# Maximum atomic spin moment and maximum gap near the Fermi level for a set of point defects in crystals that contain oxygen

Calculations with r2SCAN in VASP provided the maximum atomic spin moment and maximum gap near the Fermi level of 9 point defects in crystals that contain oxygen, which are summarized in the table below. Before these calculations, all structures were relaxed with LDA.

| crystal | crystal structure | defect | max. spin moment of an atom (μB) | max. gap near the Fermi level (eV) |
|---|---|---|---|---|
| Ag2SiTeO6 | R3 | Bi-doped, cell of 40 atoms | 0.14 | 1.115 |
| Mg2TiGeO6 | R3 | Bi-doped, cell of 40 atoms | 0.18 | 1.625 |
| ZrPbBi2O6 | R3 | Pb-on-Bi antisite (site 2 of 2), cell of 30 atoms | 0.19 | 1.753 |
| Li2NbBiO6 | R3 | Zr-doped, cell of 40 atoms | 0.13 | 2.172 |
| TiO2 | I4/mmm | 25% In | 0.19 | 2.633 |
| SnSiO4 | Cmmm | Si vacancy, cell of 23 atoms | 0.53 | 3.078 |
| Ba2TiSnO6 | Fm-3m | Ba vacancy, cell of 29 atoms | 0.14 | 3.344 |
| CaMoO4 | I4_1/a | 25% Ta | 0.13 | 3.447 |
| SiO2 | P3_221 | B-doped, cell of 27 atoms | 0.21 | 6.320 |

For these crystals, knowing the maximum gap near the Fermi level says little about the maximum atomic spin moment. Of all entries, Bi-doped Ag2SiTeO6 shows the smallest maximum gap near the Fermi level, 1.115 eV, and B-doped SiO2 the largest, 6.320 eV.